**Ionisation energy, mean nearest-neighbour distance and surface energy of films that contain arsenic**

Using VASP, the ionisation energy, mean nearest-neighbour distance and surface energy were calculated at the PBE level for 8 films that contain arsenic, and the values are summarised in the following table.

```
crystal             crystal structure    film  ionisation energy (eV)  mean nearest-neighbour distance (Å)  surface energy (J/m²)
GaIn2SbAs2(010)                  Imm2  19.6 Å                     4.5                                 2.59                   0.47
In5As4P(100)                    I-4m2   6.5 Å                     4.9                                 2.64                   0.51
Ga3As2P(010)                     Imm2  18.0 Å                     5.0                                 2.42                   0.57
Al2SbAs(11-20)                    R3m   6.3 Å                     5.1                                 2.53                   0.60
Ga2In3As3P2(11-20)                R3m   8.4 Å                     5.1                                 2.49                   0.46
Al3GaAs3P(11-20)                  R3m   6.0 Å                     5.4                                 2.43                   0.75
Al4As3F3(010)                      Cm   7.9 Å                     5.7                                 2.06                   0.46
LiMnAsO4(100)                     I-4   7.5 Å                     6.0                                 1.78                   0.51
```

Crystals with a larger mean nearest-neighbour distance generally have a lower ionisation energy. The comparison of Al2SbAs(11-20) with Ga3As2P(010) runs counter to this trend. Although Al2SbAs(11-20) has the larger mean nearest-neighbour distance of the two (2.53 Å against 2.42 Å), its ionisation energy is higher (5.1 eV against 5.0 eV). LiMnAsO4(100) shows the highest ionisation energy (6.0 eV) and GaIn2SbAs2(010) the lowest (4.5 eV).